Tin-doped crystals: change in volume per atom and distance to the site's neighbours

Each row of the table is one of 11 tin-doped crystals, and the columns give the change in volume per atom and distance to the site's neighbours. These numbers were not measured but calculated, with SevenNet-l3i5+D3(BJ) in SevenNet.

| crystal | crystal structure | defect | change in volume (%) | mean distance to neighbours (Å) |
|---|---|---|---|---|
| ScAlO3 | R3c | Sn-doped, cell of 40 atoms | 3.033 | 2.06 |
| Ga2O3 | R-3c | Sn-doped, cell of 40 atoms | 1.770 | 2.10 |
| AlN | wurtzite | Sn-doped, cell of 36 atoms | 2.526 | 2.10 |
| ScInN2 | P3m1 | Sn-doped, cell of 36 atoms | 3.462 | 2.10 |
| Ga3InS4 | P3m1 | Sn-doped, cell of 32 atoms | 1.229 | 2.53 |
| SiGe3 | C2/m | Sn-doped, cell of 48 atoms | 1.248 | 2.59 |
| Ga2TeS2 | I4_1md | Sn-doped, cell of 30 atoms | 1.335 | 2.60 |
| Ga3InSe2S2 | P3m1 | Sn-doped, cell of 32 atoms | 0.925 | 2.61 |
| GaSe | P6_3/mmc | Sn-doped, cell of 32 atoms | 1.093 | 2.62 |
| GaIn3Se2S2 | P3m1 | Sn-doped, cell of 32 atoms | 0.043 | 2.65 |
| GaIn7Sb7As | Cm | Sn-doped, cell of 32 atoms | 0.152 | 2.81 |

There is a tendency in the table: where the change in volume per atom is larger, the distance to the site's neighbours is usually smaller. It is a tendency, not a strict law, so some crystals may not follow it. One exception is given by Sn-doped Ga2TeS2 and Sn-doped Ga3InS4, with values of change in volume per atom of 1.335 % and 1.229 % and values of distance to the site's neighbours of 2.60 Å and 2.53 Å. Here the crystal with the larger change in volume per atom, Sn-doped Ga2TeS2, has the larger distance to the site's neighbours.